Calculated Poisson's ratio and elastic constant C44 of crystals that contain cadmium

In MACE 0.3.16, with MACE-MPA-0, the Poisson's ratio and elastic constant C44 were calculated for 10 crystals that contain cadmium, and the table reports the results.

| crystal | structure | Poisson's ratio | C44 (GPa) |
|---|---|---|---|
| MnCd2Cu | P4/mmm | 0.328 | 58.2 |
| Mg3Cd3SeS5 | P3m1 | 0.359 | 13.8 |
| ScAl3Cd2O8 | R-3m | 0.322 | 54.6 |
| CdS | zinc blende | 0.374 | 23.6 |
| Cd6SeS5 | P-3m1 | 0.311 | 30.7 |
| CdRe3Ge2 | P6/mmm | 0.336 | 40.0 |
| Cd2Hg2SeS3 | P3m1 | 0.366 | 11.5 |
| ZrCdCu2 | Heusler | 0.305 | 74.7 |
| Cd3As2 | Ia-3 | 0.374 | 18.3 |
| Ga2CdO4 | I-4 | 0.328 | 39.5 |

- In general, a higher Poisson's ratio goes with a lower elastic constant C44 in this table.
- Compare MnCd2Cu and Cd6SeS5. Although the Poisson's ratio of MnCd2Cu is higher (0.328 against 0.311), its elastic constant C44 (58.2 GPa) is higher than the 30.7 GPa of Cd6SeS5.
- The 4 crystals that contain sulfur have a mean elastic constant C44 of 19.9 GPa, the others one of 47.6 GPa.